Mean nearest-neighbour distance and minimum direct gap of films with (11-20) faces that contain arsenic

For 13 films with (11-20) faces that contain arsenic, the table gives the mean nearest-neighbour distance and minimum direct gap. These are calculated values, obtained with PBEsol in GPAW 26.7.0.

```
crystal           crystal structure                    film  mean nearest-neighbour distance (Å)  minimum direct gap (eV)
SrAl2GaAs(11-20)               P3m1                   4.2 Å                                2.638                    0.652
Cd4AsPCl2(11-20)                  –  9 Å, As at the surface                                2.509                    0.833
Al2SbAs(11-20)                 P3m1                  10.4 Å                                2.495                    1.268
Al2GaAs3(11-20)                P3m1                   8.0 Å                                2.443                    1.347
AlTlAsP(11-20)                 P3m1                   4.1 Å                                2.396                    1.882
AlGa2As2P(11-20)               P3m1                   6.0 Å                                2.404                    0.513
Ga5Sb3As2(11-20)                R3m                   4.2 Å                                2.513                    1.390
Mg2AsI(11-20)                   R3m                   4.4 Å                                2.563                    2.133
Ga2InAs3(11-20)                P3m1                   8.2 Å                                2.479                    1.087
B3AsP2(11-20)                  P3m1                   8.1 Å                                1.941                    0.681
GaAlAs2(11-20)                  R3m                   4.0 Å                                2.405                    1.827
GaIn2As3(11-20)                P3m1                   4.2 Å                                2.504                    1.699
K4ZnAsP(11-20)                  R3m                   5.6 Å                                2.742                    0.602
```

Of all the crystals in the table, Mg2AsI(11-20) has the largest minimum direct gap, 2.133 eV, and AlGa2As2P(11-20) the smallest, 0.513 eV. The minimum direct gap and the mean nearest-neighbour distance do not appear to be related in any clear way here. The mean minimum direct gap is 0.902 eV for the 5 crystals that contain phosphorus and 1.425 eV for all the others.